Table: substitution energy and gap between filled and empty levels of antimony-doped crystals that contain arsenic

The table lists 13 antimony-doped crystals that contain arsenic together with their substitution energy and gap between filled and empty levels. All values were calculated with PBEsol in VASP.

```
crystal	crystal structure	defect	substitution energy (eV)	gap between filled and empty levels (eV)
In3AsP2	Pmm2	Sb-doped, cell of 24 atoms	0.5	0.0
Al4GaInAs6	C222	Sb-doped, cell of 24 atoms	0.8	1.0
Ga5As3P2	R3m	Sb-doped, cell of 40 atoms	0.8	0.6
Al2Ga3As5	R3m	Sb-doped, cell of 40 atoms	0.7	0.7
Au3AsS3	R3c	Sb-doped, cell of 28 atoms	-0.4	1.1
GaAlAs2	R3m	Sb-doped, cell of 28 atoms	0.6	0.8
TaAs	I4_1md	Sb-doped, cell of 36 atoms	1.6	0.0
Ga5As4P	R3m	Sb-doped, cell of 30 atoms	0.6	0.4
Al3CuAs2Se2	P-4m2	Sb-doped, cell of 32 atoms	1.0	0.8
Al4As3P	Amm2	Sb-doped, cell of 32 atoms	0.9	1.1
Al5GaAs6	Pmm2	Sb-doped, cell of 24 atoms	0.7	1.0
Mg2Si2AsP3	C2	Sb-doped, cell of 32 atoms	1.1	1.0
HfMoAs4	Cm	Sb-doped, cell of 36 atoms	0.5	0.1
```

The substitution energy and the gap between filled and empty levels show no clear relation in this table. Of the crystals in the table, 6 contain aluminium. These have a mean gap between filled and empty levels of 0.9 eV. The other crystals have a mean of 0.5 eV. All defects here carry no charge, and their energies refer to atoms exchanged with the pure elements.